### Density, volume per atom and longitudinal speed of sound of crystals of two elements: calculated values

The table lists the density, volume per atom and longitudinal speed of sound of 6 crystals of two elements, calculated with PBEsol+U in SIESTA.

| crystal | structure | density (g/cm³) | volume per atom (Å³) | longitudinal speed of sound (km/s) |
|---|---|---|---|---|
| NiO | R-3m | 6.831 | 9.1 | 7.47 |
| SnO | rock salt | 6.884 | 16.2 | 4.62 |
| NiO | rock salt | 6.769 | 9.2 | 7.21 |
| MnF2 | P4_2/mnm | 3.912 | 13.2 | 5.92 |
| MgO | rock salt | 3.512 | 9.5 | 9.46 |
| ZnO | rock salt | 7.003 | 9.6 | 5.85 |

Sorting by longitudinal speed of sound shows a tendency: a higher longitudinal speed of sound is usually paired with a smaller volume per atom. MnF2 departs from the tendency relative to ZnO: a higher longitudinal speed of sound (5.92 km/s against 5.85 km/s) with a larger volume per atom (13.2 Å³ against 9.6 Å³). MgO has the highest longitudinal speed of sound in the table, 9.46 km/s, and SnO the lowest, 4.62 km/s.